Results for films with (110) faces: mean nearest-neighbour distance and work function

Calculations with PBE in VASP 6.6.1 yield the mean nearest-neighbour distance and work function of 12 films with (110) faces, which the table collects.

```
crystal           crystal structure                     film  mean nearest-neighbour distance (Å)  work function (eV)
HoS(110)                  rock salt                    3.9 Å                               2.6622               2.404
SrCa(110)                    P4/mmm                    8.6 Å                               3.9861               2.534
Sr2AlAg3(110)                     –   8 Å, Al at the surface                               2.8506               3.248
LuAu(110)                 CsCl type                   20.0 Å                               3.0204               3.600
TiSiGe(110)                    F222                    4.3 Å                               2.5183               3.809
In(110)                      I4/mmm                   12.2 Å                               3.3498               3.869
Al4In(110)                   I4/mmm                    8.5 Å                               2.9088               4.129
MoSiGe(110)                    I4mm                    9.3 Å                               2.5706               4.241
ZnNi(110)                         –  12 Å, Zn at the surface                               2.4960               4.478
TiRu(110)                 CsCl type                    8.7 Å                               2.6004               4.532
AlRh(110)                         –   8 Å, Al at the surface                               2.5561               4.813
Fe3Sb3Se4O8(110)                  –   7 Å, Se at the surface                               2.0533               4.862
```

On the whole, a larger work function goes with a smaller mean nearest-neighbour distance. Compare In(110) and HoS(110): the first has the larger work function, 3.869 eV against 2.404 eV, but its mean nearest-neighbour distance is larger, 3.3498 Å against 2.6622 Å.